### Crystals that contain tellurium: densities of states near the Fermi level

The densities of states near the Fermi level given here for 13 crystals that contain tellurium come from r2SCAN calculations in GPAW. Before these calculations, each structure was relaxed with rev-vdW-DF2. Mean atomic masses follow from the formulas, not from the calculations.

| crystal | structure | DOS within 0.2 eV of the Fermi level (states/eV per atom) | mean atomic mass (u) |
|---|---|---|---|
| CrMoTe4 | P-6m2 | 0.36 | 109.72 |
| ReSnTe4 | P2/m | 0.41 | 135.89 |
| HfWTe2Se2 | P-6m2 | 0.60 | 129.25 |
| NbTeSe | P-6m2 | 1.02 | 99.83 |
| TaMoTe4 | Pm | 0.52 | 131.22 |
| MoSnTe4 | P2/m | 0.59 | 120.84 |
| CrTeSe | P3m1 | 0.42 | 86.19 |
| CoTe2 | Pnnm | 0.92 | 104.71 |
| NbWTe4 | P-6m2 | 0.51 | 131.19 |
| TiWTe2Se2 | P-6m2 | 0.34 | 107.47 |
| CrWTe4 | P-6m2 | 0.38 | 124.37 |
| TaCrTe4 | P-6m2 | 0.74 | 123.89 |
| MnTe2 | P6_3/mmc | 0.29 | 103.38 |

The highest density of states near the Fermi level belongs to NbTeSe (1.02 states/eV per atom), the lowest density of states near the Fermi level to MnTe2 (0.29 states/eV per atom). The density of states near the Fermi level shows no clear dependence on the mean atomic mass in these data.